### Table of electron affinity, minimum direct gap and ionisation energy for films with (110) faces

This section reports calculated values of the electron affinity, minimum direct gap and ionisation energy for 9 films with (110) faces. All calculations were carried out in GPAW 26.7.0 at the PBEsol+D3 level. The underlying structures are those obtained from an earlier relaxation with PBEsol.

| crystal | crystal structure | film | electron affinity (eV) | minimum direct gap (eV) | ionisation energy (eV) |
|---|---|---|---|---|---|
| InSb(110) | – | 9 Å, Sb at the surface | 3.9 | 0.81 | 4.57 |
| Cu4SeO(110) | P-43m | 6.6 Å | 4.4 | 0.91 | 4.90 |
| BPC2(110) | – | 11 Å, B at the surface | 4.7 | 0.40 | 5.06 |
| SiC(110) | zinc blende | 6.2 Å, H-capped | 2.6 | 2.43 | 5.08 |
| ZnSnP2(110) | I-42d | 4.0 Å | 4.3 | 1.46 | 5.40 |
| BP(110) | zinc blende | 12.8 Å | 5.2 | 1.40 | 5.51 |
| GaN(110) | zinc blende | 9.5 Å | 4.2 | 1.74 | 5.87 |
| ZnS(110) | zinc blende | 3.8 Å | 3.3 | 2.82 | 6.09 |
| MgSe(110) | zinc blende | 8.4 Å | 3.7 | 2.75 | 6.39 |

- Ordering the crystals by ionisation energy shows that the minimum direct gap mostly follows. Those with a higher ionisation energy usually have a larger minimum direct gap.
- A counterexample is provided by BP(110) and SiC(110). The former has the higher ionisation energy, 5.51 eV as opposed to 5.08 eV, but the smaller minimum direct gap, 1.40 eV as opposed to 2.43 eV.
- The 3 crystals that contain phosphorus have a mean minimum direct gap of 1.09 eV, compared with 1.91 eV for the remaining ones.